Crystals of space group Amm2: Debye temperature and longitudinal speed of sound

The table below holds 10 crystals of space group Amm2. Its columns give the Debye temperature and longitudinal speed of sound. The values come from calculations with MACE-MPA-0 in MACE.

| crystal | elastic Debye temperature (K) | longitudinal speed of sound (km/s) |
|---|---|---|
| Mg5Al3 | 355.81 | 5.92 |
| Cu4Hg2GeSnSe8 | 195.81 | 3.49 |
| Ti3Co2NiSi3 | 536.25 | 7.17 |
| Sc3Ta3Al2N2 | 371.36 | 4.97 |
| W2MoN3 | 600.59 | 7.21 |
| ZrTi3N4O2 | 425.50 | 7.36 |
| Cu6BiSbTe8 | 137.27 | 2.98 |
| Li8SnPbO8 | 461.03 | 5.53 |
| GaIn3Sb4 | 191.08 | 3.54 |
| Pd3PtRu2Si3 | 335.38 | 5.13 |

Crystals with a higher Debye temperature mostly have a higher longitudinal speed of sound as well. This is a tendency, not a strict rule. An exception appears with Ti3Co2NiSi3 and ZrTi3N4O2. Of the two, Ti3Co2NiSi3 has the higher Debye temperature: 536.25 K versus 425.50 K. Its longitudinal speed of sound, however, is lower: 7.17 km/s versus 7.36 km/s.